Crystals of space group Cm that contain oxygen compared by formation energy, mean nearest-neighbour distance, effective electron mass and minimum direct gap

For 14 crystals of space group Cm that contain oxygen, the formation energy, mean nearest-neighbour distance, effective electron mass and minimum direct gap below were calculated with PBE in VASP.

| crystal | formation energy (eV/atom) | mean nearest-neighbour distance (Å) | electron mass (mₑ) | minimum direct gap (eV) |
|---|---|---|---|---|
| Y2SiGeO7 | −2.93 | 1.7952 | 0.49 | 4.4 |
| HfIn2GeO7 | −2.09 | 1.9039 | 0.37 | 2.4 |
| In2GeSnO7 | −1.56 | 1.9093 | 0.21 | 1.6 |
| LuNb2AlO8 | −2.93 | 1.9225 | 1.28 | 3.4 |
| LuAlGaInO6 | −2.42 | 1.9408 | 0.29 | 2.3 |
| Mg2Zn3O5 | −1.92 | 1.9901 | 0.24 | 1.5 |
| MgZn4O5 | −1.68 | 1.9945 | 0.19 | 1.1 |
| MgZn3Cd2O6 | −1.48 | 2.0297 | 0.13 | 0.6 |
| SrZr2PbO6 | −2.89 | 2.1361 | 0.65 | 3.7 |
| GeSn5O6 | −1.25 | 2.1904 | 0.31 | 1.2 |
| Tl6BiSbO6 | −0.80 | 2.2778 | 0.52 | 1.5 |
| Rb6AlInO6 | −1.63 | 2.2962 | 0.41 | 1.9 |
| La3LuO6 | −3.46 | 2.3011 | 2.37 | 3.9 |
| Lu4Se3O3 | −2.69 | 2.3112 | 0.62 | 1.8 |

The minimum direct gap tends to be smaller where the formation energy is higher. Compare Tl6BiSbO6 and MgZn4O5: the formation energy is −0.80 eV/atom against −1.68 eV/atom, the minimum direct gap 1.5 eV against 1.1 eV, so Tl6BiSbO6 combines a higher formation energy with a minimum direct gap that is larger.